Density and mean nearest-neighbour distance in crystals of space group P3m1

For 12 crystals of space group P3m1, the density and mean nearest-neighbour distance given below were obtained from MACE-MPA-0 calculations performed in MACE.

```
crystal      density (g/cm³)  mean nearest-neighbour distance (Å)
MgZnSeS                3.540                               2.4189
In3B3AsP5              4.438                               2.1930
Al5In2BN8              4.460                               1.8605
Cd8SeS7                4.662                               2.5844
SiSn2                  4.871                               2.6365
AlB2Sb3                5.251                               2.3728
MoSiC2                 5.332                               1.9262
AlNi                   5.554                               2.4466
AlIn5Ni3               7.369                               2.6195
ZrHfCr2C2N2            8.392                               2.1336
TaNbCN                11.008                               2.2424
IrMo3                 12.925                               2.7342
```

The density ranges from 3.540 g/cm³ for MgZnSeS to 12.925 g/cm³ for IrMo3. The table reveals no consistent connection between density and mean nearest-neighbour distance.